The table below lists the surface energy and mean nearest-neighbour distance of 10 films that contain scandium, all calculated with SevenNet-l3i5 in SevenNet 0.13.0.

| crystal | crystal structure | film | surface energy (J/m²) | mean nearest-neighbour distance (Å) |
|---|---|---|---|---|
| ScHf5(10-10) | P-62m | 4.8 Å | 1.381 | 2.934 |
| Sc2Co(101) | I4/mcm | 8.4 Å | 0.844 | 2.513 |
| KScO2(11-20) | R-3m | 6.4 Å | 0.773 | 2.185 |
| ScInO3(11-20) | R3c | 5.4 Å | 1.216 | 2.049 |
| LaScO3(001) | Pnma | 8.5 Å | 1.035 | 2.127 |
| Sc2O3(0001) | R-3c | 7.1 Å | 1.191 | 2.044 |
| ScAl2N3(0001) | P-3m1 | 12.7 Å | 0.561 | 1.996 |
| YSc2N3(110) | I4/mmm | 9.3 Å | 0.865 | 2.235 |
| ScAlMgO4(11-20) | R3m | 4.9 Å | 1.343 | 1.908 |
| Sc2CO(10-10) | R-3m | 5.6 Å | 2.377 | 2.088 |

The surface energy and the mean nearest-neighbour distance do not appear to be related in any clear way for these crystals. The surface energy ranges from 0.561 J/m² for ScAl2N3(0001) up to 2.377 J/m² for Sc2CO(10-10).